### Calculated values of volume per atom and band gap for crystals that contain chlorine

For 14 crystals that contain chlorine, the volume per atom and band gap were calculated with LAK, using VASP, and are given in the following table. The column of mean atomic masses does not derive from the calculations. It follows from the composition given by the formula.

```
crystal	structure	mean atomic mass (u)	volume per atom (Å³)	band gap (eV)
TiNbCl6	Fm-3m	44	28.7	0.00
K2ICl	P4/mmm	60	38.0	4.74
CaCl2	Pnnm	37	27.6	6.15
Ba2NCl	R-3m	81	28.4	1.28
SrCl2	fluorite	53	28.7	5.88
Li2ClF	P4/mmm	17	12.7	7.40
K4I3Cl	Pm-3m	72	41.2	4.62
Cs2PdCl4	P4/mmm	73	37.4	1.96
Rb2PdCl4	P4/mmm	60	32.2	1.75
K2PdCl4	P4/mmm	47	28.7	1.55
NaLiCl2	R-3m	25	19.1	6.74
NaLiBrCl	R3m	36	21.2	5.70
KCl	rock salt	37	30.2	5.81
Cs2NaYCl6	Fm-3m	59	30.5	5.71
```

The volume per atom ranges from 12.7 Å³ for Li2ClF to 41.2 Å³ for K4I3Cl. A higher mean atomic mass goes, as a rule, with a larger volume per atom. A counterexample is provided by Ba2NCl and Cs2NaYCl6. The mean atomic mass is 81 u for Ba2NCl and 59 u for Cs2NaYCl6, so that of Ba2NCl is higher. The volume per atom is 28.4 Å³ for Ba2NCl and 30.5 Å³ for Cs2NaYCl6, so that of Ba2NCl is smaller.